Bulk modulus, lattice parameter b and lattice parameter a in crystals of space group Fmmm that contain indium

UPET calculations with PET-OMat-S provided the bulk modulus, lattice parameter b and lattice parameter a of the 7 crystals of space group Fmmm that contain indium in the table.

```
crystal,bulk modulus (GPa),b (Å),a (Å)
Al5GaIn2,48.4,8.07,5.96
Mn2Al3InCo2,127.6,8.49,5.82
MnAlIn,85.8,8.57,5.54
Sc2AlInN4,196.9,9.01,6.30
ScAlIn2N4,175.8,9.08,6.33
YScIn2N4,159.6,9.55,6.67
InTlAsCl,20.8,10.96,7.09
```

Of the crystals listed, InTlAsCl has the largest lattice parameter a (7.09 Å) and MnAlIn the smallest (5.54 Å). In general, the lattice parameter b is larger where the lattice parameter a is larger. Al5GaIn2 and MnAlIn are one exception. Al5GaIn2 has the larger lattice parameter a of the two, 5.96 Å compared with 5.54 Å, while its lattice parameter b, 8.07 Å, is smaller than that of MnAlIn, 8.57 Å.